### The mean nearest-neighbour distance, lattice parameter c and lattice parameter b of crystals of space group P2/c

We calculated the mean nearest-neighbour distance, lattice parameter c and lattice parameter b of 6 crystals of space group P2/c using optB88-vdW as implemented in SIESTA. The table below collects the values.

| crystal | mean nearest-neighbour distance (Å) | c (Å) | b (Å) |
|---|---|---|---|
| ZrCl4 | 2.4058 | 6.196 | 7.341 |
| HfCl4 | 2.3836 | 6.157 | 7.325 |
| HfTiO4 | 1.9611 | 5.773 | 5.522 |
| HfGeO4 | 1.9481 | 5.722 | 5.507 |
| AlAgW2O8 | 1.8854 | 4.930 | 5.693 |
| AlAgMo2O8 | 1.8718 | 4.899 | 5.701 |

At one end of the range was ZrCl4, with a mean nearest-neighbour distance of 2.4058 Å. At the other was AlAgMo2O8, with 1.8718 Å. The order by mean nearest-neighbour distance and the order by lattice parameter c were identical.